## Calculated minimum optical phonon frequency, maximum zone-centre phonon frequency without LO shift and density for crystals of space group Imm2

The table lists minimum optical phonon frequency, maximum zone-centre phonon frequency without LO shift and density for 8 crystals of space group Imm2. We compute every value with PET-OMat-S, running UPET.

\begin{tabular}{lrrr}
\hline
crystal & min. optical phonon at Γ (cm⁻¹) & max. phonon at Γ, no LO shift (cm⁻¹) & density (g/cm³) \\
\hline
CoPdPt & 113 & 196 & 14.11 \\
MnCoRu2 & -83 & 269 & 10.21 \\
TiTa2IrO8 & 100 & 739 & 8.74 \\
TiTa2NbO8 & 49 & 700 & 7.37 \\
Hg4PbS5 & 20 & 248 & 6.78 \\
GaB2Sb2As & 89 & 593 & 5.67 \\
Ge9Pb & 36 & 266 & 5.57 \\
GaIn2P3 & 66 & 348 & 4.44 \\
\hline
\end{tabular}

If we scan the density column, CoPdPt comes out on top and GaIn2P3 ends up at the bottom. Minimum optical phonon frequency goes up and down with no clear relation to density in these crystals.

Look at the phonon frequencies in this table. A negative number here stands for an imaginary frequency, and that tells us the structure is not stable in this form.